For this table I ran MACE with MACE-MPA-0 on 13 crystals that contain tin and took their formation energy, mean nearest-neighbour distance and density from the output. Unlike the other columns, the mean atomic mass needs no calculation. The formula determines it.

```
crystal       structure  formation energy (eV/atom)  mean atomic mass (u)  mean nearest-neighbour distance (Å)  density (g/cm³)
Si5Ge2Sn3            Cm                      0.1047                  64.2                                 2.47              4.3
Si5Sn             P-6m2                      0.1025                  43.2                                 2.41              3.1
Si2Ge3Sn           P3m1                      0.0757                  65.5                                 2.45              4.5
Cu5Sn                C2                      0.0185                  72.7                                 2.64              8.9
Mg2SiSnN4            C2                     -0.7745                  31.4                                 1.91              4.2
NdAuSn           P6_3mc                     -0.8450                 153.3                                 2.93             10.0
SrSnSe3            Pnma                     -0.9434                  88.6                                 2.80              5.3
Sn2Pb4Bi2O13       Imm2                     -1.3690                  80.6                                 2.17              8.5
InCuGeSnO6           R3                     -1.4734                  46.6                                 1.99              6.5
ZrSnPb2O6          Amm2                     -2.0599                  72.0                                 2.16              8.1
MgSnB2O6            R-3                     -2.4678                  26.1                                 1.53              4.4
CaHfSnPbO6        F-43m                     -2.4792                  64.0                                 2.22              7.7
Sr2HfSnO6        P4/mmm                     -2.9341                  56.8                                 2.22              6.7
```

Where the mean atomic mass is higher, the mean nearest-neighbour distance is mostly larger as well. Sn2Pb4Bi2O13 and Si5Ge2Sn3 don't fit the trend. Although Sn2Pb4Bi2O13 has the higher mean atomic mass (80.6 u versus 64.2 u), its mean nearest-neighbour distance is smaller: 2.17 Å against 2.47 Å. The spread in mean nearest-neighbour distance is set by NdAuSn, at 2.93 Å, and MgSnB2O6, at 1.53 Å.

Whether all these crystals can be made is not something these calculations reveal, and some of them exist only on paper.